This table holds calculated volume per atom, effective hole mass and lattice parameter c for 6 crystals of space group R-3c that contain oxygen. The calculations used LDA and were run in SIESTA 5.4.2.

```
crystal,volume per atom (Å³),hole mass (mₑ),c (Å)
Ga2O3,9.546,1.37,13.30
LiTaO3,10.290,1.61,13.52
TaAgO3,11.614,1.73,13.65
CdGeO3,10.206,1.92,12.75
TaCuO3,10.630,2.55,13.99
In2O3,12.595,2.94,14.39
```

Crystals with a larger volume per atom mostly have a larger effective hole mass as well. The tendency does not hold for LiTaO3 and CdGeO3. With 10.290 Å³ against 10.206 Å³, LiTaO3 has the larger volume per atom, but its effective hole mass, 1.61 mₑ, is smaller than that of CdGeO3, 1.92 mₑ. Of the crystals in the table, In2O3 has the largest effective hole mass, at 2.94 mₑ, and Ga2O3 has the smallest effective hole mass, at 1.37 mₑ.